**Calculated band gap, ionisation energy and electron affinity of films that contain antimony**

Here we have 9 films that contain antimony. For each one the table gives the band gap, ionisation energy and electron affinity. These are calculated values, from PBE runs in VASP 6.6.1.

```
crystal             crystal structure                     film  band gap (eV)  ionisation energy (eV)  electron affinity (eV)
Ga3Sb2P(010)                     Imm2                   12.7 Å           0.24                    4.51                     4.3
Al2GaIn2Sb5(100)                 Imm2                    6.8 Å           0.28                    4.77                     4.5
Ga3Sb2As(110)                       –  13 Å, As at the surface           0.39                    4.58                     4.2
Ga3SbAs2(010)                    Imm2                   12.6 Å           0.54                    4.58                     4.0
AlGaSbAs(010)                      Cm                   10.5 Å           0.84                    4.85                     4.0
AlGa3Sb2As2(11-20)               P3m1                    8.4 Å           1.05                    4.97                     3.9
Al5B5Sb2N8(11-20)                   –   7 Å, Sb at the surface           1.06                    4.93                     3.9
In3SbAsP(11-20)                  P3m1                    4.4 Å           1.45                    5.09                     3.6
BaSb2O6(11-20)                  P-31m                    5.4 Å           2.43                    6.20                     3.8
```

For BaSb2O6(11-20) the ionisation energy is 6.20 eV. No crystal in the table goes above that. For Ga3Sb2P(010) it is 4.51 eV, and none goes below. Now compare ionisation energy and band gap. Crystals with a higher ionisation energy mostly have a larger band gap as well. This is a tendency, not a strict rule. Here is a case that breaks the rule. Al2GaIn2Sb5(100) has an ionisation energy of 4.77 eV, Ga3SbAs2(010) one of 4.58 eV. So the ionisation energy is higher for Al2GaIn2Sb5(100). Its band gap is 0.28 eV, though, and that is smaller than 0.54 eV for Ga3SbAs2(010).